Results for point defects in crystals that contain phosphorus: substitution energy, change in volume per atom and distance to the site's neighbours

The following table gives the substitution energy, change in volume per atom and distance to the site's neighbours for 13 point defects in crystals that contain phosphorus. The values are results of PBEsol calculations run in VASP 6.6.1.

```
crystal	crystal structure	defect	substitution energy (eV)	change in volume (%)	mean distance to neighbours (Å)
Al4SbAs2P	R3m	Si-doped, cell of 32 atoms	0.522	-1.88	2.421
Li5TiP3	C2/c	V-doped, cell of 36 atoms	1.268	-1.15	2.307
SrZrPI	R3m	Na-doped, cell of 28 atoms	0.905	-0.77	2.819
InBP2	R3m	Pb-doped, cell of 28 atoms	1.450	-0.02	2.595
KSrNbPO6	F-43m	Ta-doped, cell of 40 atoms	-0.004	0.11	2.018
Al2In4PN5	Cm	Zn-doped, cell of 24 atoms	2.100	0.20	2.075
Ga5BP6	P3m1	Si-doped, cell of 36 atoms	1.587	0.28	2.339
GaIn3P4	Pmm2	Pb-doped, +1.5% biaxial strain in the (001) plane, cell of 32 atoms	1.432	0.90	2.695
ZrOsP	P-62m	Se-doped, cell of 27 atoms	1.838	1.16	2.613
Ga2In5P7	Imm2	Pb-doped, cell of 28 atoms	1.477	1.70	2.690
BaFe2AsP	I4mm	Cs-doped, cell of 25 atoms	1.957	1.93	3.641
AlGaSbP	R3m	Se-doped, cell of 28 atoms	0.008	2.01	2.630
CoP3	Im-3	Pt-doped, cell of 32 atoms	0.667	2.38	2.341
```

- The change in volume per atom and the substitution energy do not appear to be related in any systematic way for these crystals.
- The highest substitution energy in the table belongs to Zn-doped Al2In4PN5 (2.100 eV), whereas the lowest substitution energy is found for Ta-doped KSrNbPO6 (−0.004 eV).
- The 4 crystals that contain indium have a mean substitution energy of 1.615 eV, compared with 0.972 eV for the remaining ones.